Calculated volume per atom and minimum direct gap for crystals of space group P-4m2

This table lists the volume per atom and minimum direct gap of 11 crystals of space group P-4m2. All values were calculated with PBEsol in GPAW.

| crystal | volume per atom (Å³) | minimum direct gap (eV) |
|---|---|---|
| MgCd3O4 | 14.9 | 0.2 |
| Si3Ge4Sn | 23.0 | 0.2 |
| Cd3HgTe4 | 34.0 | 0.3 |
| MgHgSe2 | 27.5 | 0.6 |
| Pb2SeS | 36.8 | 0.8 |
| HfSi3C4 | 11.7 | 0.8 |
| GeSnO4 | 10.6 | 0.9 |
| ZnPbTe2 | 35.8 | 1.2 |
| CdZnS2 | 21.8 | 1.4 |
| Mg4Te3S | 30.2 | 2.1 |
| Hf4SiGeSn2O16 | 12.1 | 3.3 |

Pb2SeS has the largest volume per atom in the table, at 36.8 Å³. GeSnO4 has the smallest volume per atom, at 10.6 Å³. There is no clear link between the minimum direct gap and the volume per atom here.